Transverse speed of sound, density of states near the Fermi level and shear modulus of crystals that contain palladium

Listed here are 14 crystals that contain palladium together with their transverse speed of sound, density of states near the Fermi level and shear modulus. The values come from PBEsol calculations run in the unnamed plane-wave code.

| crystal | structure | transverse speed of sound (km/s) | DOS within 0.2 eV of the Fermi level (states/eV per atom) | shear modulus (GPa) |
|---|---|---|---|---|
| PdMoSi2 | P4/mmm | 2.121 | 0.55 | 35.2 |
| ZnPdRuPb | P4mm | 1.851 | 0.43 | 42.5 |
| PdPtSn2 | P-3m1 | 1.881 | 0.40 | 39.8 |
| NiCuPd4Sn2 | Pmmm | 2.346 | 0.39 | 60.5 |
| InAu2Pd | I-4m2 | 1.358 | 0.39 | 27.6 |
| Al3Pd5 | Cmmm | 2.449 | 0.38 | 54.1 |
| In2Pd | antifluorite | 1.776 | 0.37 | 27.4 |
| PdPtSn8 | C222 | 1.874 | 0.35 | 31.0 |
| InCu4Pd | F-43m | 2.177 | 0.33 | 46.9 |
| Pd2Ru3Si3Ge2 | Cmmm | 2.589 | 0.32 | 62.0 |
| PdW2B2 | Immm | 3.104 | 0.31 | 141.8 |
| BaZnPdSb2 | P4/nmm | 1.890 | 0.30 | 26.9 |
| PdIrO2 | R-3m | 2.122 | 0.29 | 50.0 |
| PdPt3Si4 | Pm | 2.594 | 0.23 | 75.9 |

As a rule, the transverse speed of sound is higher where the shear modulus is higher, though the trend is not strict. For ZnPdRuPb and BaZnPdSb2, the relation is reversed. The shear modulus of ZnPdRuPb is higher (42.5 GPa against 26.9 GPa), but its transverse speed of sound is lower (1.851 km/s against 1.890 km/s). The highest shear modulus in the table belongs to PdW2B2, at 141.8 GPa, and the lowest to BaZnPdSb2, at 26.9 GPa.